Listed are 15 crystals of four elements with their band gaps, as calculated with HSE06+D3(BJ) in VASP. All structures had been relaxed with PBE before these calculations. Mean atomic masses follow from the chemical formulas and are not results of the calculations. Some of these crystals exist only on paper, and calculations of this kind cannot show which of them can be made.

| crystal | mean atomic mass (u) | band gap (eV) |
|---|---|---|
| ZnIn4SiN6 (Cm) | 53.07 | 1.11 |
| Al2Ga2InAs5 (R3m) | 68.28 | 0.96 |
| Mg2ZnSi3N6 (P31m) | 23.52 | 2.46 |
| K4Ag2AsP (Amm2) | 59.75 | 1.81 |
| Al2Ga2P3N (C2) | 37.54 | 1.76 |
| Rb2AgBiCl6 (P4/mmm) | 70.05 | 0.55 |
| GaIn2AsP2 (Imm2) | 72.71 | 0.96 |
| Cs2InAuBr6 (Fm-3m) | 105.70 | 0.00 |
| Zn8Te3Se2S3 (Pm) | 72.50 | 1.87 |
| Ba2ZnBiSb (Ima2) | 134.16 | 0.66 |
| RbK3SeS4 (R3m) | 45.55 | 1.78 |
| Cs2InCuBr6 (Fm-3m) | 92.36 | 0.39 |
| AlGa2InO6 (R3) | 37.72 | 4.15 |
| Cs2InAgBr6 (Fm-3m) | 96.79 | 1.34 |
| SiGeSN2 (Cm) | 32.16 | 4.22 |

Of the crystals listed, SiGeSN2 has the largest band gap (4.22 eV) and Cs2InAuBr6 the smallest band gap (0.00 eV). Crystals with a higher mean atomic mass mostly have a smaller band gap. The trend does not hold for Zn8Te3Se2S3 and ZnIn4SiN6. With 72.50 u against 53.07 u, the mean atomic mass of Zn8Te3Se2S3 is higher, while its band gap, 1.87 eV against 1.11 eV, is larger. Separating the 3 crystals that contain bromine gives a mean band gap of 0.58 eV for them and 1.86 eV for the rest.